### Crystals that contain oxygen, calculated band gaps

The 9 crystals that contain oxygen in the table come with their band gaps. These are PBEsol+D3(BJ) results from GPAW. All calculations start from structures relaxed with PBE. Note on the mass column: these values come from the formulas, not from the calculations. Expect PBEsol+D3(BJ) band gaps to be on the small side. Measured values are usually larger.

| crystal | structure | mean atomic mass (u) | band gap (eV) |
|---|---|---|---|
| AlInAg2O4 | C2/m | 52.7 | 0.77 |
| KLaSn2O6 | Fm-3m | 51.1 | 1.01 |
| GaIn3O6 | R3 | 51.0 | 1.12 |
| SrSb2O6 | P-31m | 47.5 | 2.63 |
| ZnCuSn2O6 | R3 | 46.2 | 0.00 |
| CsAsH2O4 | P2_1/m | 34.2 | 3.79 |
| SiSn2CO8 | C2 | 33.8 | 2.38 |
| SiGeO4 | C2 | 27.5 | 4.48 |
| SiO2 | P3_221 | 20.0 | 5.61 |

The band gap ranges from 0.00 eV for ZnCuSn2O6 to 5.61 eV for SiO2. A higher mean atomic mass mostly goes with a smaller band gap here. Compare KLaSn2O6 (mean atomic mass 51.1 u, band gap 1.01 eV) with ZnCuSn2O6 (mean atomic mass 46.2 u, band gap 0.00 eV). Here the crystal with the higher mean atomic mass has the larger band gap. 3 crystals in the table contain silicon. Their mean band gap is 4.16 eV, compared with 1.55 eV for the remaining ones.